**Crystals that contain antimony compared by formation energy, band gap and mean nearest-neighbour distance**

This table summarises the formation energy, band gap and mean nearest-neighbour distance of 6 crystals that contain antimony. The values are not measured but were calculated with r2SCAN in the unnamed plane-wave code. Of the quantities listed, only the mean atomic mass is independent of the calculations, since it is fixed by the formula.

```
crystal      structure  formation energy (eV/atom)  band gap (eV)  mean atomic mass (u)  mean nearest-neighbour distance (Å)
Hf3W3Sb2           R32                       0.017           0.00                166.31                                 2.72
HfTiSbP          P-6m2                      -1.054           0.00                 94.77                                 2.60
Ga4B3Sb7           R3m                       0.170           0.00                 83.12                                 2.43
B3Sb2P          Cmc2_1                       0.096           1.11                 51.15                                 2.06
NaCa2Sb3O10     P4/mmm                      -1.931           0.74                 39.28                                 2.06
SrSb2O6          P-31m                      -2.081           3.73                 47.46                                 2.06
```

A larger band gap is, for the most part, accompanied by a smaller mean nearest-neighbour distance.